## Distance to the site's neighbours and change in volume per atom in indium-doped crystals, calculated values

Values of distance to the site's neighbours and change in volume per atom for 11 indium-doped crystals. They were calculated in GPAW 26.7.0 with PBE.

| crystal | crystal structure | defect | mean distance to neighbours (Å) | change in volume (%) |
|---|---|---|---|---|
| Ge2Sn | P3m1 | In-doped, cell of 24 atoms | 2.635 | −0.18 |
| BeSnAs2 | R3m | In-doped, cell of 28 atoms | 2.633 | −0.15 |
| Nb6SnPb | Pm-3 | In-doped, cell of 32 atoms | 2.985 | 0.06 |
| CdSnO3 | R32 | In-doped, cell of 30 atoms | 2.216 | 0.43 |
| ZnAl4Pd | I222 | In-doped, −1.2% biaxial strain in the (100) plane, cell of 24 atoms | 2.750 | 1.64 |
| Ti2Si3C5 | P3m1 | In-doped, cell of 30 atoms | 2.203 | 1.65 |
| LiPd3 | Cu3Au type | In-doped, cell of 32 atoms | 2.805 | 1.76 |
| Hf2SiGeO8 | I-4 | In-doped, cell of 24 atoms | 2.296 | 1.80 |
| MnCr2S4 | spinel | In-doped, cell of 28 atoms | 2.486 | 1.86 |
| HfPtSi | Pnma | In-doped, cell of 24 atoms | 2.796 | 2.62 |
| LiGeB4 | Pmmm | In-doped, cell of 24 atoms | 2.612 | 3.55 |

There is no clear link between distance to the site's neighbours and change in volume per atom here. The 4 crystals that contain tin have a mean change in volume per atom of 0.04 %. The others have a mean change in volume per atom of 2.13 %.